The densities of states near the Fermi level of 12 crystals of space group P-6m2 were calculated with LDA in GPAW 26.7.0, and the results are collected in the following table. The calculations were performed on structures relaxed beforehand with rev-vdW-DF2. The mean atomic mass is included for reference. It is derived from the formula rather than from the calculations.

\begin{tabular}{lrr}
\hline
crystal & DOS within 0.2 eV of the Fermi level (states/eV per atom) & mean atomic mass (u) \\
\hline
HfWTe2Se2 & 0.64 & 129 \\
NbSbBr & 0.69 & 98 \\
VReSe4 & 0.94 & 92 \\
ZrWSn2S4 & 0.30 & 80 \\
MoSbI & 1.08 & 115 \\
NbWP2Cl2 & 0.56 & 68 \\
TiReTe4 & 0.74 & 124 \\
TiWSe4 & 0.27 & 91 \\
ReWSe4 & 0.62 & 114 \\
TaFeS4 & 0.67 & 61 \\
CrWP2Cl2 & 0.83 & 61 \\
NbMoTe2Se2 & 0.59 & 100 \\
\hline
\end{tabular}

The density of states near the Fermi level ranges from 0.27 states/eV per atom for TiWSe4 to 1.08 states/eV per atom for MoSbI. The mean atomic mass shows no systematic dependence on the density of states near the Fermi level for these crystals. The mean density of states near the Fermi level is 0.54 states/eV per atom for the 6 crystals that contain tungsten and 0.79 states/eV per atom for all other crystals in the table. Not all of these crystals are necessarily makeable, and calculations of this kind do not decide the matter. Some exist only on paper.